**Mean nearest-neighbour distance and surface energy across a set of films that contain lithium**

Here we collect 20 films that contain lithium and list their mean nearest-neighbour distance and surface energy. All values were calculated with PET-OMat-S, using UPET.

| crystal | crystal structure | film | mean nearest-neighbour distance (Å) | surface energy (J/m²) |
|---|---|---|---|---|
| NaLiS2(010) | C2/m | 9.2 Å | 2.3885 | 0.37 |
| Li6ZnAg(10-10) | R-3m | 3.9 Å | 2.6679 | 0.59 |
| LiBr(001) | rock salt | 16.5 Å | 2.6768 | 0.09 |
| LiGaTe2(11-20) | R3m | 6.5 Å | 2.5890 | 0.20 |
| BaLi4N2(110) | I4_1/amd | 6.8 Å | 2.0155 | 1.06 |
| LiNbS2(10-10) | P6_3/mmc | 11.5 Å | 2.4777 | 1.28 |
| Li2AlPd(110) | F-43m | 10.8 Å | 2.5631 | 0.88 |
| LiPd(110) | CsCl type | 4.2 Å | 2.6370 | 0.95 |
| Li3In2(10-11) | R-3m | 11.7 Å | 2.8579 | 0.65 |
| LiCoPO4(100) | I-4 | 4.8 Å | 1.6534 | 0.55 |
| Li2Zn2AsP(11-20) | R3m | 8.3 Å | 2.4530 | 0.49 |
| LiAg(110) | CsCl type | 11.2 Å | 2.7121 | 0.60 |
| Li2AgSn2(001) | I4_1/amd | 9.9 Å | 2.7762 | 0.87 |
| Ca2LiMg(110) | Heusler | 5.6 Å | 3.2607 | 0.42 |
| Li2ZnSi3(11-20) | P3m1 | 4.1 Å | 2.4345 | 0.73 |
| LiGe(001) | I4_1/amd | 17.1 Å | 2.7122 | 0.40 |
| Li4SeS(11-20) | R-3m | 10.4 Å | 2.4477 | 0.45 |
| LiAg2(0001) | P-3m1 | 13.6 Å | 2.7526 | 0.53 |
| LiNbO3(11-20) | R3c | 7.7 Å | 1.8975 | 1.01 |
| SrLiSbS3(001) | P2_1/c | 12.1 Å | 2.5379 | 0.29 |

Of all the crystals listed, LiNbS2(10-10) has the highest surface energy (1.28 J/m²) and LiBr(001) the lowest (0.09 J/m²). In this table there is no clear relation between surface energy and mean nearest-neighbour distance.